# Table of density of states near the Fermi level, net spin moment per atom and degree of spin polarisation near the Fermi level for crystals that contain strontium

Calculations with vdW-DF-C09, carried out in SIESTA, gave the density of states near the Fermi level, net spin moment per atom and degree of spin polarisation near the Fermi level of 7 crystals that contain strontium shown in the table. Prior to these calculations, the structures were relaxed with r2SCAN. Unlike the other columns, the mean atomic mass was derived from the chemical formula rather than from the calculations.

| crystal | structure | mean atomic mass (u) | DOS within 0.2 eV of the Fermi level (states/eV per atom) | net moment per atom (μB) | degree of spin polarisation (%) |
|---|---|---|---|---|---|
| SrRuO3 | I4/mcm | 47 | 0.6 | 0.302 | 15.6 |
| SrCaRu2O6 | Imm2 | 43 | 0.6 | 0.349 | 17.8 |
| SrRuO3 | Imma | 47 | 0.5 | 0.352 | 17.1 |
| SrZrVPbO6 | F-43m | 53 | 0.3 | 0.100 | 92.1 |
| BaSrZrVO6 | F-43m | 46 | 0.3 | 0.100 | 90.5 |
| SrCaZrVO6 | F-43m | 37 | 0.3 | 0.099 | 86.3 |
| SrMgZrVO6 | F-43m | 35 | 0.3 | 0.098 | 85.9 |

On the whole, the degree of spin polarisation near the Fermi level and the density of states near the Fermi level moved in opposite directions: crystals whose degree of spin polarisation near the Fermi level was higher mostly had a lower density of states near the Fermi level. Compared with SrRuO3 (Imma), SrCaRu2O6 had a higher degree of spin polarisation near the Fermi level (17.8 % against 17.1 %) but a higher density of states near the Fermi level (0.6 states/eV per atom against 0.5 states/eV per atom), contrary to the trend. The mean degree of spin polarisation near the Fermi level was 88.7 % among the 4 crystals that contain vanadium and 16.8 % among those that did not.